# Point defects in crystals that contain oxygen and their gap between filled and empty levels and maximum atomic spin moment

Set out below are the gap between filled and empty levels and maximum atomic spin moment of 13 point defects in crystals that contain oxygen. Every value was calculated with SIESTA 5.4.2, using BLYP. The calculations start from structures that had been relaxed with PBE.

```
crystal	crystal structure	defect	gap between filled and empty levels (eV)	max. spin moment of an atom (μB)
ZrHfO4	I4_1/a	Hf vacancy, cell of 23 atoms	0.00	0.59
Ba2MgWO6	Fm-3m	Ba vacancy, cell of 29 atoms	0.00	0.23
MgZnGe2O6	R3	Li-doped, cell of 40 atoms	0.00	0.06
MgHfAl2O6	Imm2	Bi-doped, cell of 40 atoms	0.20	0.39
SrFe2P4O14	P-1	Ti-doped, cell of 42 atoms	0.00	3.98
TiO2	C2/m	3.12% N	0.61	0.76
Na2ZnGeO4	C2/m	Cu-doped, cell of 32 atoms	0.59	0.55
Sc2AlInO6	R3	Sc vacancy (site 2 of 2), cell of 39 atoms	0.27	0.53
Y2O3	C2/m	Y vacancy (site 2 of 3), cell of 29 atoms	0.00	0.62
Li2TaNbO6	R3	Nb vacancy, cell of 39 atoms	0.00	0.95
TiSiO4	Pmn2_1	12.5% As	0.00	0.40
MgZn5O6	Cm	Zn vacancy (site 4 of 5), cell of 23 atoms	0.00	0.41
ScFeO3	R32	Pt-doped, cell of 40 atoms	0.00	4.03
```

Within this table, the maximum atomic spin moment and the gap between filled and empty levels show no clear relation to one another. At 4.03 μB, the maximum atomic spin moment of Pt-doped ScFeO3 is the largest in the table, whereas that of Li-doped MgZnGe2O6, at 0.06 μB, is the smallest.